### Net spin moment per atom, mean nearest-neighbour distance and work function of films with (001) faces

Using VASP with PBEsol, the net spin moment per atom, mean nearest-neighbour distance and work function were calculated for 10 films with (001) faces. The table shows the results.

<table>
<tr><th>crystal</th><th>crystal structure</th><th>film</th><th>net moment per atom (μB)</th><th>mean nearest-neighbour distance (Å)</th><th>work function (eV)</th></tr>
<tr><td>GdB12(001)</td><td>Fm-3m</td><td>11.2 Å</td><td>0.539</td><td>1.7632</td><td>5.254</td></tr>
<tr><td>FeB(001)</td><td>Pnma</td><td>9.9 Å</td><td>0.768</td><td>1.9136</td><td>4.845</td></tr>
<tr><td>VO2(001)</td><td>rutile</td><td>7.0 Å</td><td>0.200</td><td>1.8216</td><td>4.715</td></tr>
<tr><td>Co(001)</td><td>Fd-3m</td><td>7.5 Å</td><td>1.726</td><td>2.3034</td><td>4.500</td></tr>
<tr><td>MnSi(001)</td><td>P2_13</td><td>4.5 Å</td><td>1.066</td><td>2.3360</td><td>4.458</td></tr>
<tr><td>NiCu(001)</td><td>C2/m</td><td>11.5 Å</td><td>0.074</td><td>2.4122</td><td>4.452</td></tr>
<tr><td>MnCu2Sn(001)</td><td>Cmcm</td><td>4.3 Å</td><td>0.999</td><td>2.5973</td><td>4.382</td></tr>
<tr><td>Fe(001)</td><td>bcc</td><td>12.6 Å</td><td>2.331</td><td>2.4037</td><td>4.037</td></tr>
<tr><td>EuTe(001)</td><td>rock salt</td><td>6.4 Å</td><td>3.496</td><td>3.1711</td><td>3.095</td></tr>
<tr><td>Mg2TiAl3Cu2(001)</td><td>–</td><td>14 Å, Ti at the surface</td><td>0.158</td><td>2.5453</td><td>3.036</td></tr>
</table>

For the mean nearest-neighbour distance, the extremes are EuTe(001) at 3.1711 Å and GdB12(001) at 1.7632 Å. On the whole, the work function is smaller where the mean nearest-neighbour distance is larger. Compare FeB(001) with VO2(001). The mean nearest-neighbour distance of FeB(001) is larger (1.9136 Å against 1.8216 Å), while its work function is larger (4.845 eV against 4.715 eV).